### Sheets that contain sulfur and their band gap, energy above the bulk, ionisation energy and mean nearest-neighbour distance

We calculate the band gap, energy above the bulk, ionisation energy and mean nearest-neighbour distance of 9 sheets that contain sulfur with r2SCAN+D3(BJ) in the unnamed code, and the following table reports the results.

```
crystal             form  band gap (eV)  energy above the bulk (J/m²)  ionisation energy (eV)  mean nearest-neighbour distance (Å)
TiS3        single layer            0.5                          0.41                    5.57                                2.242
ZrHf2Se4S2  single layer            1.1                          0.33                    6.08                                2.600
HfSn3S8         2 layers            1.2                          0.31                    7.05                                2.563
PtSn2Se2S4      2 layers            1.4                          0.32                    6.39                                2.483
Zr2Hf3SeS9  single layer            1.4                          0.33                    6.53                                2.554
Zr3Hf2S10   single layer            1.5                          0.33                    6.75                                2.552
Au2SO4          2 layers            1.7                          0.35                    5.85                                1.648
GaS             2 layers            2.4                          0.27                    6.16                                2.326
Cu2SO4      single layer            2.4                          0.59                    5.42                                1.586
```

The table shows a general tendency for the ionisation energy to drop as the energy above the bulk grows. One exception concerns Zr3Hf2S10 and GaS: Zr3Hf2S10 has the higher energy above the bulk, 0.33 J/m² compared with 0.27 J/m², but its ionisation energy, 6.75 eV, is higher than the 6.16 eV of GaS. The energy above the bulk spans a range from 0.27 J/m² for GaS to 0.59 J/m² for Cu2SO4.